The table below lists the distance to the site's neighbours, substitution energy and change in volume per atom of 13 point defects in crystals that contain lead, calculated with PBEsol in the unnamed code.

| crystal | crystal structure | defect | mean distance to neighbours (Å) | substitution energy (eV) | change in volume (%) |
|---|---|---|---|---|---|
| ZrTiPb2O6 | P4mm | N-doped, cell of 30 atoms | 2.0812 | 5.21 | 0.712 |
| SnPbSe2 | P1 | Au-doped, cell of 24 atoms | 2.9172 | 1.69 | -1.482 |
| PbSbS2Br | C2/m | P-doped, cell of 30 atoms | 2.7285 | 1.67 | -0.597 |
| Pb5TeSeS3 | R3m | Bi-doped, cell of 40 atoms | 2.8659 | 0.77 | -0.074 |
| MgPbTeSe | R3m | Ga-doped, cell of 28 atoms | 3.0345 | 0.72 | -1.786 |
| Pb6Te2Se3S | P3m1 | In-doped, cell of 36 atoms | 2.9723 | 0.53 | -0.825 |
| Pb2SeS | P4/mmm | Al-doped, cell of 32 atoms | 2.6817 | 0.35 | -1.515 |
| SnPbTe2 | R-3m | Se-doped, cell of 28 atoms | 3.0696 | -0.23 | -1.084 |
| Ta3Pb | Pm-3n | Nb-doped, cell of 32 atoms | 3.0879 | -0.25 | 0.011 |
| In4Sn3Pb | I-42m | As-doped, cell of 32 atoms | 2.9018 | -0.25 | -1.673 |
| MgAu2Sn2Pb | R3m | In-doped, cell of 24 atoms | 3.1498 | -0.31 | -1.403 |
| SiGe2Pb | P-4m2 | Ga-doped, cell of 32 atoms | 2.4858 | -0.31 | 0.473 |
| PbO2 | Pbcn | Al-doped, cell of 24 atoms | 1.9445 | -3.27 | -4.147 |

At 3.1498 Å, In-doped MgAu2Sn2Pb has the largest distance to the site's neighbours in the table, and Al-doped PbO2, at 1.9445 Å, has the smallest. Within this set, the substitution energy does not follow the distance to the site's neighbours in any recognizable way. For the 4 crystals that contain tin, the mean distance to the site's neighbours comes to 3.0096 Å, whereas the other crystals average 2.6536 Å.

All defects considered are neutral. Their energies are given for atoms exchanged with the pure elements.